Here you find 10 point defects in crystals that contain gallium, each with its maximum shift of a host atom and defect formation energy. These numbers come from r2SCAN calculations run in VASP 6.6.1.

| crystal | crystal structure | defect | max. shift of a host atom (Å) | defect formation energy (eV) |
|---|---|---|---|---|
| NaGaSe2 | I4/mcm | Se vacancy, cell of 31 atoms | 0.31 | 2.8 |
| Ga5As3N2 | Imm2 | Ga vacancy (next to 4 As), cell of 29 atoms | 0.41 | 2.7 |
| Al3GaSbAs3 | R3m | As-on-Al antisite, cell of 32 atoms | 0.19 | 2.3 |
| GaInCu2O4 | P-3m1 | Cu vacancy, cell of 31 atoms | 0.08 | 1.3 |
| GaCuTe2 | I-42d | Cu vacancy, cell of 31 atoms | 0.11 | 0.4 |
| Ga2In3As5 | R3m | Ga-on-In antisite (site 2 of 3), cell of 30 atoms | 0.17 | −0.2 |
| Al2Ga4As3P3 | Pm | Al-on-Ga antisite (next to 2 As and 2 P), cell of 24 atoms | 0.01 | −0.4 |
| GaP | rock salt | Li interstitial, cell of 33 atoms | 0.27 | −0.6 |
| AlGaInN3 | P3m1 | Al-on-Ga antisite, cell of 24 atoms | 0.05 | −1.9 |
| Al5GaN6 | P3m1 | Al-on-Ga antisite, cell of 48 atoms | 0.06 | −2.1 |

The largest maximum shift of a host atom in the table belongs to the Ga vacancy in Ga5As3N2, with 0.41 Å, and the smallest to the Al-on-Ga antisite in Al2Ga4As3P3, with 0.01 Å. Crystals with a higher defect formation energy mostly have a larger maximum shift of a host atom as well.

An exception: the Cu vacancy in GaInCu2O4 has a defect formation energy of 1.3 eV and the Li interstitial in GaP one of −0.6 eV, so the defect formation energy of the Cu vacancy in GaInCu2O4 is higher. Even so, the maximum shift of a host atom of the Cu vacancy in GaInCu2O4 (0.08 Å) is smaller than that of the Li interstitial in GaP (0.27 Å). The mean maximum shift of a host atom is 0.08 Å for the 4 crystals that contain aluminium and 0.23 Å for all others. The defects are neutral, and their energies are given for atoms exchanged with the pure elements.